This table lists the density, minimum optical phonon frequency and mean nearest-neighbour distance of 8 crystals of space group F-43m. All values were calculated with SevenNet-l3i5 in SevenNet 0.13.0.

```
crystal     density (g/cm³)  min. optical phonon at Γ (cm⁻¹)  mean nearest-neighbour distance (Å)
SiPbO4                  3.3                           −154.7                                 1.69
BaSrTbTaO6              7.1                           −145.9                                 2.23
BaNiWSnO6               7.4                           −140.4                                 2.15
BaSrTaInO6              7.1                           −123.4                                 2.21
Al5CuSe8                4.6                             78.5                                 2.46
Li2GaAu                 7.5                             97.1                                 2.72
SrTiGaIr                9.3                            103.3                                 2.85
MgTiGaIr                9.3                            127.8                                 2.69
```

MgTiGaIr has the highest minimum optical phonon frequency in the table, at 127.8 cm⁻¹. The lowest minimum optical phonon frequency belongs to SiPbO4, at −154.7 cm⁻¹. Across the table, a larger mean nearest-neighbour distance tends to go with a higher minimum optical phonon frequency. BaSrTbTaO6 and BaNiWSnO6 go against this tendency. BaSrTbTaO6 has the larger mean nearest-neighbour distance of the two (2.23 Å against 2.15 Å), yet its minimum optical phonon frequency (−145.9 cm⁻¹) is lower than that of BaNiWSnO6 (−140.4 cm⁻¹). In the phonon table, a negative frequency stands for an imaginary one. If you see such a value, the structure is not stable in the form given here.